Minimum direct gaps in a set of crystals of four elements

Calculations with LC-ωPBE, performed in VASP 6.6.1, provide the minimum direct gaps of the 6 crystals of four elements tabulated below. Prior to these calculations, the structures had been relaxed with PBEsol. No calculation is involved in the mean atomic mass, which is fixed by the chemical formula.

| crystal | mean atomic mass (u) | minimum direct gap (eV) |
|---|---|---|
| Li2CdSiS4 (I-42m) | 35.33 | 9.21 |
| Na2CdSiS4 (I-42m) | 39.34 | 8.73 |
| K2CdSiS4 (I-42m) | 43.37 | 8.42 |
| La2TaNbO8 (C2) | 56.64 | 11.06 |
| CdAg2SiS4 (I-42m) | 60.56 | 7.18 |
| CdAu2SiS4 (I-42m) | 82.83 | 5.97 |

Among the entries, La2TaNbO8 has the largest minimum direct gap, at 11.06 eV, and CdAu2SiS4 has the smallest minimum direct gap, at 5.97 eV. In general, the mean atomic mass is lower where the minimum direct gap is larger.

The trend does not hold for all pairs. The minimum direct gap of La2TaNbO8 is larger than that of Na2CdSiS4 (11.06 eV against 8.73 eV), but its mean atomic mass is higher (56.64 u against 39.34 u). Descending one group of the periodic table in the series Li2CdSiS4 9.21 eV, Na2CdSiS4 8.73 eV, K2CdSiS4 8.42 eV, the minimum direct gap decreases at every step.